Crystals of space group Fm-3m: mean nearest-neighbour distance and density

The table lists the mean nearest-neighbour distance and density of 15 crystals of space group Fm-3m, calculated with LDA in GPAW. Mean atomic masses come from the formulas, not from the calculations.

```
crystal    mean atomic mass (u)  mean nearest-neighbour distance (Å)  density (g/cm³)
GaNi3                     61.45                                 2.40              9.5
Ti6AlSnC2                 45.69                                 2.24              5.4
Li6NiCl8                  25.60                                 2.42              2.6
Ca2NbAlO6                 29.60                                 2.03              4.5
Ca2FeI6                   99.71                                 2.77              5.4
Sr2NbAlO6                 39.11                                 2.06              5.7
Sr2HfGeO6                 52.24                                 2.07              7.2
FeNi3                     57.98                                 2.38              9.3
Ba2NbAlO6                 49.05                                 2.12              6.7
Ta3Mo                    159.70                                 2.78             16.0
Li3Ag                     32.17                                 2.71              3.5
Sc6InSnB2                 52.49                                 2.47              4.6
Sr2FeI6                  110.28                                 2.80              5.8
NiW3                     152.55                                 2.64             17.9
LaH3                      35.48                                 2.37              5.8
```

Of all entries, NiW3 has the highest density (17.9 g/cm³) and Li6NiCl8 the lowest (2.6 g/cm³). Across the table, the mean atomic mass tends to be higher in crystals whose density is higher. Ba2NbAlO6 and Ca2FeI6 go against this tendency. The density of Ba2NbAlO6 is higher (6.7 g/cm³ against 5.4 g/cm³), yet its mean atomic mass is lower: 49.05 u against 99.71 u. Although its atoms are heavier, Ca2FeI6 is less dense than Ba2NbAlO6. The reason is the volume per atom: 30.734 Å³ for Ca2FeI6 against 12.216 Å³ for Ba2NbAlO6. Density is mean atomic mass over volume per atom, and here the volume outweighs the mass. Down one group, the density rises at each step: Ca2NbAlO6 4.5 g/cm³, Sr2NbAlO6 5.7 g/cm³, Ba2NbAlO6 6.7 g/cm³. Although their densities are close (5.7 g/cm³ for Sr2NbAlO6, 5.8 g/cm³ for Sr2FeI6), the mean atomic mass of Sr2NbAlO6 is 39.11 u and that of Sr2FeI6 is 110.28 u.

Not all crystals listed here are known to be makeable, and calculations of this kind cannot show it. Some exist only on paper.